The band gaps of 11 crystals that contain phosphorus have been calculated with HSE06@PBE, using GPAW. The results are collected in the following table. All calculations were performed on structures previously relaxed with PBEsol. It should be kept in mind that the mean atomic mass is given by the formula alone.

| crystal | mean atomic mass (u) | band gap (eV) |
|---|---|---|
| Mg3PH3 (Pm-3m) | 15 | 3.2 |
| Li2PCN (I4mm) | 14 | 2.9 |
| Al5In3P8 (Cm) | 45 | 2.2 |
| KP2HO6 (R32) | 20 | 2.0 |
| Al4As3P (Amm2) | 45 | 2.0 |
| KZnP (P-6m2) | 45 | 1.7 |
| Al2BAs2P (P3m1) | 41 | 1.4 |
| AlGa2In2As3P2 (Cm) | 68 | 1.4 |
| Al2B2AsP3 (Amm2) | 30 | 1.2 |
| AlGaSbP (P3m1) | 62 | 0.8 |
| In6AsPO8 (P23) | 58 | 0.5 |

A tendency is seen for the band gap to fall as the mean atomic mass rises: a higher mean atomic mass mostly goes with a smaller band gap. One exception is given by Al5In3P8, whose mean atomic mass (45 u) is higher than that of Al2B2AsP3 (30 u) while its band gap (2.2 eV) is larger than that of Al2B2AsP3 (1.2 eV). A deviation of the same kind is observed for Al4As3P relative to Al2BAs2P. The mean atomic mass of Al4As3P is higher, at 45 u against 41 u, but a larger band gap is obtained for it (2.0 eV against 1.4 eV). For the 5 entries that contain arsenic, the mean band gap comes to 1.3 eV. The other entries give a mean of 2.1 eV. Of all entries, Mg3PH3 has the largest band gap, at 3.2 eV, while In6AsPO8 has the smallest, at 0.5 eV.